The table covers 10 crystals with the rock-salt structure. Its columns give the lattice parameter a and density, as calculated with BLYP in the unnamed code. The mean atomic mass depends only on the formula. The calculations do not affect it.

| crystal | mean atomic mass (u) | a (Å) | density (g/cm³) |
|---|---|---|---|
| MnSe | 67.0 | 5.518 | 5.3 |
| FeO | 35.9 | 4.364 | 5.7 |
| ScAs | 59.9 | 5.565 | 4.6 |
| BaS | 84.7 | 6.536 | 4.0 |
| CsBr | 106.4 | 7.560 | 3.3 |
| TlF | 111.7 | 5.792 | 7.6 |
| HfN | 96.2 | 4.597 | 13.2 |
| LaSb | 130.3 | 6.675 | 5.8 |
| ZrC | 51.6 | 4.761 | 6.4 |
| TiH | 24.4 | 4.227 | 4.3 |

The smallest lattice parameter a is found for TiH, with 4.227 Å. The largest is found for CsBr, with 7.560 Å. The mean atomic mass and the lattice parameter a tend to rise together. A higher mean atomic mass usually goes with a larger lattice parameter a. HfN and ScAs are an exception. HfN has the higher mean atomic mass (96.2 u against 59.9 u). Yet its lattice parameter a is smaller, at 4.597 Å against 5.565 Å.